Calculated bulk modulus, elastic constant C44, elastic constant C11 and mean nearest-neighbour distance of crystals that contain magnesium

The bulk modulus, elastic constant C44, elastic constant C11 and mean nearest-neighbour distance of the 17 crystals that contain magnesium in the following table are calculated values, obtained with SevenNet-0+D3(BJ) as implemented in SevenNet.

```
crystal         structure  bulk modulus (GPa)  C44 (GPa)  C11 (GPa)  mean nearest-neighbour distance (Å)
MgZnCo4O8           F-43m                 279      73.37      324.8                               1.9286
MgZnAl4O8           F-43m                 189     124.22      263.4                               1.9265
Mg2SiGeO6              R3                 179      83.08      368.6                               1.8571
MgGeO3                R32                 173      90.34      301.6                               1.9377
MgTiO3                R3c                 163      64.09      283.4                               1.8972
MgCdGe2O6              R3                 162      50.43      310.2                               1.9359
MgHf2ZnO6              R3                 158      53.81      273.6                               2.0357
MgSc4ZnO8           F-43m                 146      74.30      208.7                               2.0532
MgO           zinc blende                 124      76.88      153.3                               1.9826
BaMgAg2P2O8         P-3m1                  96      28.56      163.1                               1.8116
Mg2ZnCdS4            P3m1                  62      16.51       89.2                               2.4101
Mg2Zn3Cd2Se7          R3m                  54      13.18       78.1                               2.5048
Mg4TeSe3             P3m1                  48      14.93       77.1                               2.5888
Mg2Zn3Cd2Te7          R3m                  43       9.82       62.5                               2.6998
MgCdTe2               R3m                  39       7.56       53.6                               2.7815
MgTe             wurtzite                  35       8.00       44.7                               2.7777
MgSn5O6              P4mm                  25       1.26       83.0                               2.1774
```

The bulk modulus and the elastic constant C11 tend to rise together: where the bulk modulus is higher, the elastic constant C11 is mostly higher too. MgZnAl4O8 and MgCdGe2O6 go against this: MgZnAl4O8 has the higher bulk modulus of the two (189 GPa against 162 GPa), yet its elastic constant C11 is lower (263.4 GPa against 310.2 GPa).

Another case of this kind is found in Mg2Zn3Cd2Te7 and MgSn5O6. At 43 GPa, the bulk modulus of Mg2Zn3Cd2Te7 is higher than the 25 GPa of MgSn5O6, but the elastic constant C11 of Mg2Zn3Cd2Te7, 62.5 GPa, is lower than the 83.0 GPa of MgSn5O6. The bulk modulus is highest for MgZnCo4O8, at 279 GPa, and lowest for MgSn5O6, at 25 GPa.